### Computed maximum atomic spin moments of crystals of three elements

For 15 crystals of three elements, maximum atomic spin moments were calculated with PBE in GPAW and are given in the table. These calculations used structures relaxed previously with PBEsol. The mean atomic mass was derived from the formula alone.

| crystal | structure | mean atomic mass (u) | max. spin moment of an atom (μB) |
|---|---|---|---|
| Y6Fe3Cu | P-3 | 76 | 0.878 |
| RbMnSb | P4/nmm | 87 | 3.690 |
| NaRu3Si2 | P6/mmm | 64 | 0.509 |
| Mn3Zn2O8 | C2/m | 33 | 2.747 |
| Mn2Fe5Ni | Amm2 | 56 | 2.117 |
| AlFe3Ge | Pm-3m | 53 | 2.025 |
| LaCeO3 | P3m1 | 65 | 0.793 |
| CrAlRu2 | Heusler | 70 | 1.185 |
| Mn2TeSe | P-6m2 | 79 | 3.718 |
| CeAlSn | I4_1md | 95 | 0.795 |
| LaMnAl2 | P4/mmm | 62 | 1.369 |
| MgCoF4 | Cmmm | 27 | 2.635 |
| Co3Au3Sn2 | Pmm2 | 126 | 1.435 |
| Co3SiGe | P-6m2 | 56 | 0.793 |
| CuSnO2 | I4mm | 54 | 0.000 |

At the top of the range in maximum atomic spin moment stood Mn2TeSe with 3.718 μB, and at the bottom CuSnO2 with 0.000 μB. The maximum atomic spin moment and the mean atomic mass did not follow each other in any clear way here. The 5 crystals that contain manganese had a mean maximum atomic spin moment of 2.728 μB, the others one of 1.105 μB.